Calculated mean nearest-neighbour distance and effective hole mass of crystals that contain aluminium

The table lists the mean nearest-neighbour distance and effective hole mass of 7 crystals that contain aluminium, calculated with r2SCAN in the unnamed code.

```json
[
  {"crystal": "Al3SbAsP (Imm2)", "mean nearest-neighbour distance (Å)": 2.471, "hole mass (mₑ)": 0.27},
  {"crystal": "AlGaAu2S4 (I-4)", "mean nearest-neighbour distance (Å)": 2.331, "hole mass (mₑ)": 0.47},
  {"crystal": "Y2ScAlO6 (R3)", "mean nearest-neighbour distance (Å)": 2.021, "hole mass (mₑ)": 1.15},
  {"crystal": "LuAlO3 (cubic perovskite)", "mean nearest-neighbour distance (Å)": 1.979, "hole mass (mₑ)": 0.74},
  {"crystal": "ZrAl2PbO6 (R32)", "mean nearest-neighbour distance (Å)": 1.972, "hole mass (mₑ)": 1.31},
  {"crystal": "Mg3Al2N4 (C2/c)", "mean nearest-neighbour distance (Å)": 1.971, "hole mass (mₑ)": 0.81},
  {"crystal": "ScAlGa2O6 (P1)", "mean nearest-neighbour distance (Å)": 1.851, "hole mass (mₑ)": 3.89}
]
```

Of all entries, Al3SbAsP has the largest mean nearest-neighbour distance and ScAlGa2O6 the smallest: 2.471 Å and 1.851 Å. Crystals with a larger mean nearest-neighbour distance mostly have a smaller effective hole mass. Counterexample: Y2ScAlO6 and LuAlO3. Mean nearest-neighbour distance: 2.021 Å and 1.979 Å. Effective hole mass: 1.15 mₑ and 0.74 mₑ. So Y2ScAlO6 has the larger mean nearest-neighbour distance and yet the larger effective hole mass.